Using VASP 6.6.1 at the PBEsol level, we have calculated the density and volume per atom of 18 crystals of space group I4/mmm, and the table below sets them side by side. We should add that the mean atomic mass does not come from the calculations, since it is fixed by the chemical formula alone.

| crystal | density (g/cm³) | mean atomic mass (u) | volume per atom (Å³) |
|---|---|---|---|
| BaRh2Bi2 | 9.941 | 152 | 25.427 |
| AgHg4Pd4 | 14.291 | 148 | 17.247 |
| V3Pt4 | 15.439 | 133 | 14.338 |
| La2Sb | 7.049 | 133 | 31.377 |
| InSn3 | 7.448 | 118 | 26.250 |
| HgO | 12.627 | 108 | 14.241 |
| LaPd2As2 | 8.759 | 100 | 19.019 |
| Pr2AuO4 | 9.153 | 78 | 14.067 |
| CoGe2 | 8.210 | 68 | 13.766 |
| Ba3In2Cl2O5 | 5.856 | 66 | 18.726 |
| TiIn2Co5N2 | 8.661 | 60 | 11.507 |
| La4Ni3O8 | 7.217 | 57 | 13.188 |
| CrCo2 | 9.172 | 57 | 10.250 |
| MnAl2Ni3 | 6.753 | 47 | 11.679 |
| Y2Sc2InN5 | 5.863 | 45 | 12.818 |
| Zn3N2 | 6.462 | 45 | 11.521 |
| NbO2 | 5.196 | 42 | 13.306 |
| Mg3Cd2O5 | 5.616 | 38 | 11.169 |

In most cases, a crystal with a higher mean atomic mass also has a larger volume per atom, though this should be read as a tendency rather than a strict rule. The tendency does not hold for TiIn2Co5N2 and NbO2. With a higher mean atomic mass (60 u against 42 u), TiIn2Co5N2 still has a smaller volume per atom (11.507 Å³ against 13.306 Å³).